### Calculated band gap and electron affinity for films that contain yttrium

Below, the table shows the band gap and electron affinity of 6 films that contain yttrium, as we calculate them with r2SCAN in the unnamed code. We first relax all structures with PBEsol and then carry out the calculations on them.

| crystal | crystal structure | film | band gap (eV) | electron affinity (eV) |
|---|---|---|---|---|
| Y2Sc2Si3(11-20) | P-6m2 | 4.7 Å | 0.17 | 3.4 |
| Na2CeYSe4(010) | C2/m | 4.2 Å | 0.93 | 3.1 |
| YScInN3(11-20) | P3m1 | 10.0 Å | 1.28 | 2.5 |
| LaLuY2O6(11-20) | P3m1 | 7.4 Å | 3.22 | 1.2 |
| Y2O3(100) | C2/m | 11.3 Å | 4.06 | 1.3 |
| YAlO3(11-20) | R-3c | 10.5 Å | 4.77 | 2.1 |

- The electron affinity ranges from 1.2 eV for LaLuY2O6(11-20) up to 3.4 eV for Y2Sc2Si3(11-20).
- Most crystals follow one pattern here: the larger the electron affinity, the smaller the band gap.
- The trend breaks for YAlO3(11-20) and LaLuY2O6(11-20). Although the electron affinity of YAlO3(11-20) is larger (2.1 eV, compared with 1.2 eV for LaLuY2O6(11-20)), the band gap of YAlO3(11-20) is larger (4.77 eV, compared with 3.22 eV).
- For the electron affinity, we find a mean of 1.5 eV among the 3 crystals that contain oxygen and a mean of 3.0 eV among the others.